Calculations with rSCAN in Quantum ESPRESSO were carried out for 9 crystals of two elements. The table gives the resulting density of states near the Fermi level and Fermi velocity. The structures used here are those obtained from a relaxation with PBE. The mean atomic mass is derived from the formula alone and does not come from the calculations.

```
crystal    structure  DOS within 0.2 eV of the Fermi level (states/eV per atom)  mean atomic mass (u)  mean Fermi velocity (×10⁵ m/s)
NiPd            C2/m                                                       1.30                    83                            2.64
Ni2Pt           Immm                                                       1.26                   104                            3.02
NiPd            R-3m                                                       0.92                    83                            3.71
RuMo           P-3m1                                                       0.86                    99                            4.55
NbC          WC type                                                       0.79                    52                            3.73
CoSi       rock salt                                                       0.68                    44                            4.71
NbC      zinc blende                                                       0.44                    52                            5.91
YC2           I4/mmm                                                       0.25                    38                            9.61
ZnPt          P4/mmm                                                       0.22                   130                           11.83
```

On the whole, the Fermi velocity is lower where the density of states near the Fermi level is higher, though the tendency is not strict. The tendency does not hold for RuMo and NbC (WC type). Although the density of states near the Fermi level of RuMo is higher (0.86 states/eV per atom, compared with 0.79 states/eV per atom), its Fermi velocity of 4.55 ×10⁵ m/s is higher than the 3.73 ×10⁵ m/s of NbC (WC type).